This page collects calculated volume per atom and band gap for 7 crystals of three elements. The calculations used AM05 as implemented in SIESTA 5.4.2.

```
crystal	structure	volume per atom (Å³)	band gap (eV)
NbVN2	P-6m2	9.6	0.0
Hf5N5O2	C2/m	11.4	0.0
W2MoN3	P3m1	11.5	0.0
Ti2VCu3	P3m1	13.2	0.0
TlBiCl4	Cmmm	35.8	1.6
LiBiF6	R-3	13.1	2.2
YCuO2	R-3m	15.2	2.7
```

- The largest volume per atom in the table belongs to TlBiCl4 (35.8 Å³), the smallest to NbVN2 (9.6 Å³).
- The band gap and the volume per atom tend to rise together: where the band gap is larger, the volume per atom is usually larger.
- LiBiF6 and Ti2VCu3 break the pattern. LiBiF6 has the larger band gap, 2.2 eV to 0.0 eV, but its volume per atom is smaller, 13.1 Å³ to 13.2 Å³.
- Crystals that contain nitrogen (3 of them) average 10.8 Å³ in volume per atom, compared with 19.3 Å³ for the remaining entries.

Band gaps from AM05 typically underestimate the measured ones.